## Values of volume per atom and density for crystals that contain oxygen

The 8 crystals that contain oxygen below are listed with their volume per atom and density, computed by PET-OMat-S in UPET 0.3.1. The mean atomic mass is not a calculated result. It follows from the chemical formula.

```
crystal	mean atomic mass (u)	volume per atom (Å³)	density (g/cm³)
La2CoO4 (I4/mmm)	57	13.7	6.952
TaV2BiO10 (Pm)	47	14.2	5.433
MgTaNbO6 (P-42_1m)	44	11.8	6.148
MgZnSn2O6 (Cm)	42	14.4	4.871
SnSiO4 (P-6m2)	35	22.8	2.563
VMoO5 (I4mm)	32	17.1	3.143
KO (P-62m)	28	18.9	2.423
Na4SiO4 (P-1)	20	13.2	2.572
```

A larger volume per atom mostly goes with a lower density in these crystals. An exception is TaV2BiO10: its volume per atom is larger than that of Na4SiO4 (14.2 Å³ against 13.2 Å³), yet its density is higher (5.433 g/cm³ against 2.572 g/cm³).

Mean atomic mass: 47 u for TaV2BiO10, 20 u for Na4SiO4. The heavier atoms account for the higher density of TaV2BiO10, despite its larger volume per atom. The volume per atom ranges from 11.8 Å³ for MgTaNbO6 to 22.8 Å³ for SnSiO4.